## Table of Debye temperature, lattice parameter a and Young's modulus for crystals of space group I4mm that contain carbon

This table holds 11 crystals of space group I4mm that contain carbon. For each one it gives the Debye temperature, lattice parameter a and Young's modulus, as calculated with SevenNet-l3i5 in SevenNet.

```
crystal   elastic Debye temperature (K)   a (Å)  Young's modulus (GPa)
Ti2VCN2                          801.63  2.9900                 362.51
Ti2NbCN2                         750.02  3.0698                 377.31
HfTi2CN2                         642.61  3.1009                 374.74
Nb2VCN2                          605.72  3.1081                 302.59
TaNbVC3                          633.41  3.1168                 425.01
TaNbCrC3                         605.52  3.1186                 389.47
Nb2AlCN2                         626.96  3.1340                 298.03
TaNb2CN2                         486.98  3.1374                 284.98
TiTaNbC3                         650.52  3.1488                 431.07
HfTaNbC3                         549.54  3.2178                 411.71
Zr2NbCN2                         598.18  3.2556                 318.24
```

Crystals with a larger lattice parameter a mostly have a lower Debye temperature. There are exceptions. Compare TiTaNbC3 and Nb2VCN2: lattice parameter a 3.1488 Å and 3.1081 Å, Debye temperature 650.52 K and 605.72 K. Here the crystal with the larger lattice parameter a has the higher Debye temperature, against the trend. Compare Zr2NbCN2 with TaNb2CN2 as well. Their lattice parameters a are 3.2556 Å and 3.1374 Å, so the lattice parameter a of Zr2NbCN2 is larger. Their Debye temperatures are 598.18 K and 486.98 K. The Debye temperature of Zr2NbCN2 is thus higher, which again goes against the trend.